## Transverse speed of sound, c-axis lattice thermal conductivity at 300 K, elastic constant C13 and volume per atom of crystals of three elements

The table below holds 7 crystals of three elements. Its columns give the transverse speed of sound, c-axis lattice thermal conductivity at 300 K, elastic constant C13 and volume per atom. The values come from calculations with PET-OMAD-S in UPET.

```
crystal	transverse speed of sound (km/s)	c-axis lattice thermal conductivity at 300 K (W/(m K))	C13 (GPa)	volume per atom (Å³)
Cd2HgSe3 (P3m1)	1.48	1.1	36.51	28.36
AlGa4Sb5 (I-4m2)	2.25	17.7	36.45	28.64
AlIn3As4 (P3m1)	2.25	9.6	29.91	26.86
Al2GaSb3 (P3m1)	2.44	31.5	23.40	28.93
Al5Sb4As (R3m)	2.67	21.0	28.96	27.84
Ga2InP3 (I-4m2)	2.88	31.4	56.18	21.80
Sr2CaO3 (P-3m1)	3.60	5.6	57.02	15.68
```

Crystals with a higher elastic constant C13 mostly have a smaller volume per atom. This is a tendency, not a strict rule. Compare Cd2HgSe3 with AlIn3As4. The elastic constant C13 of Cd2HgSe3 is higher, 36.51 GPa against 29.91 GPa. But the volume per atom of Cd2HgSe3 is larger, 28.36 Å³ against 26.86 Å³. Consider the 4 crystals that contain aluminium. Their elastic constant C13 averages 29.68 GPa. For all other crystals, the average is 49.90 GPa.